Comparing change in volume per atom and gap between filled and empty levels among point defects in crystals that contain oxygen

The table below lists the calculated change in volume per atom and gap between filled and empty levels of 10 point defects in crystals that contain oxygen, obtained with r2SCAN+D3(BJ) in the unnamed code.

```
crystal    crystal structure                      defect  change in volume (%)  gap between filled and empty levels (eV)
ZnO                 wurtzite  Sb-doped, cell of 36 atoms                   3.2                                     0.000
GaInO3                   R3c                    12.5% Zn                   0.7                                     0.000
SiGeSn2O8               Imm2  Sb-doped, cell of 48 atoms                   1.1                                     0.000
Ba2ZrO4               I4/mmm  Sc-doped, cell of 35 atoms                  -0.5                                     0.000
HfO2                  Pca2_1                     12.5% Y                   2.7                                     0.000
Ta2O5                   Cmmm  Ir-doped, cell of 28 atoms                  -0.6                                     0.496
CdSnO3                  Pnma                    8.33% Se                   7.6                                     0.753
LiNbO3                   R3c                    7.14% Cu                   0.5                                     1.659
Al4Bi2O9                Pbam  Se-doped, cell of 30 atoms                   5.6                                     2.349
BaGeB2O6                 R-3                    7.14% Al                   1.1                                     4.888
```

No obvious connection between the change in volume per atom and the gap between filled and empty levels emerges from these values.